Volume per atom and electronic permittivity calculated for crystals of three elements

For this part of the report, 13 crystals of three elements were calculated with PBEsol in VASP 6.6.1, and their volume per atom and electronic permittivity are given in the table.

| crystal | volume per atom (Å³) | electronic relative permittivity |
|---|---|---|
| Rb2PdF6 (Fm-3m) | 17.25 | 2.343 |
| AlPO4 (P3_221) | 13.20 | 2.408 |
| Ca3As2O8 (R-3m) | 12.58 | 3.544 |
| Li2PtCl6 (Fm-3m) | 22.95 | 3.794 |
| YAlO3 (P6_3/mmc) | 11.67 | 3.847 |
| Na2CaSe2 (Ibam) | 29.58 | 4.155 |
| ZrCdO3 (R32) | 13.22 | 5.047 |
| Zr3SiO8 (P-43m) | 10.49 | 5.099 |
| Li8Te3O (Pm-3m) | 18.13 | 5.102 |
| NaSrSb (half-Heusler) | 36.11 | 6.803 |
| ZrTi3O8 (I-42m) | 10.12 | 7.179 |
| YGaN2 (R3m) | 14.59 | 7.535 |
| IrSbS (Pca2_1) | 18.27 | 16.274 |

Across the table, the volume per atom did not follow the electronic permittivity in any clear way. Of all the crystals in the table, IrSbS had the highest electronic permittivity (16.274), and Rb2PdF6 had the lowest electronic permittivity (2.343).